The table below lists the density, mean nearest-neighbour distance and formation energy of 8 crystals of space group R3m that contain phosphorus, calculated with PBEsol in the unnamed code. The mean atomic mass in the table is not a calculated result but follows directly from the chemical formula.

| crystal | density (g/cm³) | mean nearest-neighbour distance (Å) | mean atomic mass (u) | formation energy (eV/atom) |
|---|---|---|---|---|
| Be2Pb2As3P | 6.343 | 2.379 | 86 | 0.10 |
| In5Sb2AsP2 | 5.370 | 2.624 | 95 | −0.10 |
| GaInSbP | 5.172 | 2.522 | 84 | −0.17 |
| Ga3PO7 | 4.786 | 1.718 | 32 | −2.06 |
| Cu4SiP10 | 4.025 | 2.216 | 39 | −0.11 |
| Al3In5P8 | 3.995 | 2.445 | 56 | −0.32 |
| AlGa2InP4 | 3.916 | 2.384 | 51 | −0.38 |
| Al4Sb2PN | 3.791 | 2.299 | 50 | −0.13 |

No crystal here exceeds In5Sb2AsP2 in mean nearest-neighbour distance, and none falls below Ga3PO7, whose value of 1.718 Å compares with 2.624 Å for In5Sb2AsP2. On the whole, the mean atomic mass follows the mean nearest-neighbour distance. Where the mean nearest-neighbour distance is larger, the mean atomic mass is usually higher too. Among the crystals that break the pattern are Al3In5P8 and Be2Pb2As3P, where a larger mean nearest-neighbour distance for Al3In5P8 (2.445 Å against 2.379 Å) goes with a lower mean atomic mass (56 u against 86 u). With a mean nearest-neighbour distance of 2.379 Å for Be2Pb2As3P and 2.384 Å for AlGa2InP4, the two are close in this respect, whereas the mean atomic mass is 86 u for Be2Pb2As3P and 51 u for AlGa2InP4.